# Computed values of effective hole mass, formation energy and density for crystals of four elements

Unnamed-code calculations with r2SCAN+D3(BJ) provided the effective hole mass, formation energy and density of the 14 crystals of four elements in the table.

| crystal | hole mass (mₑ) | formation energy (eV/atom) | density (g/cm³) |
|---|---|---|---|
| Mg2Bi3SbO12 (Cmm2) | 1.62 | -1.5720 | 7.474 |
| AgHgAsS3 (Cc) | 0.90 | -0.2565 | 6.048 |
| Zn3AlInO6 (R3m) | 1.18 | -2.0725 | 5.780 |
| ScZn2Ga3O8 (R-3m) | 1.48 | -2.3141 | 5.731 |
| ScZn3InO6 (R3m) | 1.13 | -2.1423 | 5.555 |
| Ga4GeSb2Te (I-42m) | 0.09 | -0.2152 | 5.502 |
| LiIn2AgTe4 (I-4) | 0.30 | -0.5491 | 5.381 |
| Zr2HfSe2S4 (Cm) | 0.32 | -1.7783 | 5.060 |
| Mg2TiSnO6 (R3) | 1.69 | -2.7950 | 4.851 |
| ZrHf2TiS8 (P2/m) | 0.74 | -1.8011 | 4.805 |
| GaCdCuS3 (Cm) | 0.42 | -0.7534 | 4.652 |
| Zn2Ge2AsP3 (C2) | 0.19 | -0.2622 | 4.560 |
| ZnAl2SiO6 (I4/m) | 1.71 | -2.1453 | 4.032 |
| Sc2CuAgS4 (I-42m) | 1.28 | -1.3721 | 3.681 |

Of the crystals listed, Mg2Bi3SbO12 has the highest density (7.474 g/cm³) and Sc2CuAgS4 the lowest (3.681 g/cm³). The density does not vary in any consistent way with the effective hole mass among these crystals.